Calculated values of the density and volume per atom are given below for 9 crystals of three elements. They were obtained with Stillinger-Weber, using LAMMPS. The mean atomic mass given in the table is not a result of the calculations but follows directly from the formula.

```
crystal	structure	density (g/cm³)	mean atomic mass (u)	volume per atom (Å³)
Zn5Se2S3	C2	4.551	58.1	21.20
ZnCdSe2	P3m1	5.557	83.9	25.08
Zn2TeSe	Cm	5.462	84.3	25.64
Cd3Hg2S5	I-4m2	5.981	89.9	24.95
ZnHgSe2	Cm	6.953	106.0	25.31
ZnCd2Te3	Cc	5.819	112.2	32.01
Cd4Te3Se	P-4m2	5.850	113.9	32.34
Cd4HgTe5	Cm	6.306	128.8	33.93
Hg5Te2S3	R3m	7.992	135.4	28.14
```

The largest volume per atom in the table is found for Cd4HgTe5 (33.93 Å³), and the smallest volume per atom for Zn5Se2S3 (21.20 Å³). The mean atomic mass tends to be higher where the volume per atom is larger. An exception is provided by Cd4Te3Se and Hg5Te2S3. The volume per atom is larger for Cd4Te3Se, at 32.34 Å³ compared with 28.14 Å³, yet the mean atomic mass of Cd4Te3Se is lower, at 113.9 u compared with 135.4 u. Of the crystals listed, 5 contain tellurium. Their mean volume per atom is 30.41 Å³, against 24.13 Å³ for the others.